For 10 elemental crystals I calculated the c-axis Drude plasma energy and c-axis product of resistivity and mean free path with PW91, running the calculations in VASP 6.6.1. The results are in the table that follows.

```
crystal  structure  c-axis Drude plasma energy (eV)  c-axis product of resistivity and mean free path (×10⁻¹⁶ Ω m²)
Sn        I4_1/amd                            8.188                                                           9.672
Ti             hcp                            3.917                                                          10.057
Al        I4_1/amd                           13.120                                                           4.323
Zr             hcp                            4.267                                                          10.267
Hf             hcp                            4.292                                                          11.723
Be             hcp                            4.796                                                          25.163
Si        I4_1/amd                           10.622                                                           6.344
Mg             hcp                            8.195                                                           8.830
Li             hcp                            6.677                                                           9.329
Sc             hcp                            4.954                                                           5.147
```

A larger c-axis product of resistivity and mean free path usually goes with a lower c-axis Drude plasma energy here. Be and Ti go against this: with 25.163 ×10⁻¹⁶ Ω m² against 10.057 ×10⁻¹⁶ Ω m², Be has the larger c-axis product of resistivity and mean free path, while its c-axis Drude plasma energy (4.796 eV) is higher than that of Ti (3.917 eV). Of all the crystals here, Al has the highest c-axis Drude plasma energy (13.120 eV), while Ti has the lowest (3.917 eV).